# Calculated volume per atom and band gap for crystals that contain lanthanum

The table below lists the volume per atom and band gap of 8 crystals that contain lanthanum, all calculated with PBEsol+D3(BJ) in GPAW.

| crystal | volume per atom (Å³) | band gap (eV) |
|---|---|---|
| LaHg3 (Cu3Au type) | 24.4 | 0.00 |
| LaB6 (Pm-3m) | 9.9 | 0.00 |
| KLaS2 (R-3m) | 26.9 | 2.44 |
| LaS (rock salt) | 23.7 | 0.00 |
| La2O3 (P-3m1) | 15.6 | 3.78 |
| LaLuO3 (cubic perovskite) | 14.5 | 1.34 |
| LaAlO3 (cubic perovskite) | 10.6 | 3.45 |
| LaZn5 (P6/mmm) | 16.6 | 0.00 |

The 3 crystals that contain oxygen have a mean band gap of 2.86 eV, compared with 0.49 eV for the rest. Set against each other, the band gap and the volume per atom of these crystals show no clear connection.